**Ionisation energy and minimum direct gap of films that contain selenium**

The following table gives the ionisation energy and minimum direct gap for 10 films that contain selenium. The values are results of r2SCAN calculations run in VASP.

| crystal | crystal structure | film | ionisation energy (eV) | minimum direct gap (eV) |
|---|---|---|---|---|
| Zn3Se2S(100) | Cmc2_1 | 17.6 Å | 6.11 | 2.5 |
| Mg2SeS(110) | P4/mmm | 5.3 Å | 5.95 | 3.5 |
| Cd5Se4S(100) | Immm | 7.9 Å | 5.29 | 0.5 |
| Sc2GeTe3Se(010) | Imm2 | 5.8 Å | 4.77 | 1.2 |
| SnPb2Se3(100) | Immm | 8.5 Å | 4.62 | 1.2 |
| NaCuSe(100) | P4/nmm | 4.0 Å | 2.72 | 0.4 |
| CaSe(110) | rock salt | 12.5 Å | 4.59 | 2.4 |
| Cd2TeSe(110) | Pmn2_1 | 8.0 Å | 5.62 | 1.3 |
| MgSe(11-20) | – | 8 Å, Se at the surface | 6.60 | 3.5 |
| ZnCd2TeSe2(11-20) | P3m1 | 8.8 Å | 5.81 | 1.8 |

The data suggest that minimum direct gap and ionisation energy are linked, in the sense that a higher ionisation energy is mostly found together with a larger minimum direct gap. The trend does not hold for all pairs. The minimum direct gap of CaSe(110) is larger than that of Cd5Se4S(100) (2.4 eV against 0.5 eV), but its ionisation energy is lower (4.59 eV against 5.29 eV).